## Single layers and their calculated band gap, electron affinity and ionisation energy

The table below contains 8 single layers, together with their band gap, electron affinity and ionisation energy as calculated in Quantum ESPRESSO with revPBE+D3(BJ). The structures entering these calculations were taken from an earlier relaxation with PBE+D3(BJ).

| crystal | band gap (eV) | electron affinity (eV) | ionisation energy (eV) |
|---|---|---|---|
| SnSeS | 1.0 | 5.053 | 6.044 |
| InSe | 1.7 | 4.177 | 5.907 |
| Sb2Te3 | 0.8 | 4.001 | 4.789 |
| InTe | 1.7 | 3.663 | 5.374 |
| GaSe | 2.1 | 3.615 | 5.740 |
| GaS | 2.6 | 3.570 | 6.169 |
| TeO2 | 2.6 | 3.269 | 5.882 |
| SnO | 3.1 | 2.190 | 5.318 |

As a general tendency, the electron affinity is smaller where the band gap is larger. The tendency does not hold for every pair. For SnSeS, the band gap is larger than for Sb2Te3 (1.0 eV and 0.8 eV), but the electron affinity is larger (5.053 eV and 4.001 eV).

The electron affinity is largest for SnSeS, at 5.053 eV, and smallest for SnO, at 2.190 eV. Separating the 3 crystals that contain selenium from the rest gives a mean electron affinity of 4.282 eV for the former and 3.339 eV for the latter.